For 6 crystals of space group Aem2 that contain germanium, the Young's modulus, Debye temperature and lattice parameter c given here come from PET-MAD-S 1.6 calculations run in UPET 0.3.1.

| crystal | Young's modulus (GPa) | elastic Debye temperature (K) | c (Å) |
|---|---|---|---|
| Cu2HgGeTe4 | 45 | 174.39 | 12.13 |
| ZnCu2GeSe4 | 70 | 262.88 | 11.11 |
| ZnBeGeSnP4 | 116 | 413.91 | 10.92 |
| CdCu2GeS4 | 71 | 295.94 | 10.86 |
| ZnCu2GeS4 | 85 | 340.99 | 10.53 |
| Hf3TaSiGe | 225 | 339.86 | 9.21 |

The lattice parameter c of Cu2HgGeTe4, 12.13 Å, is the largest lattice parameter c listed, while that of Hf3TaSiGe, 9.21 Å, is the smallest lattice parameter c. In general, the lattice parameter c is smaller where the Young's modulus is higher. Compare ZnBeGeSnP4 with CdCu2GeS4: the Young's modulus is 116 GPa against 71 GPa, while the lattice parameter c is 10.92 Å against 10.86 Å, so the lattice parameter c of ZnBeGeSnP4 is larger despite its higher Young's modulus.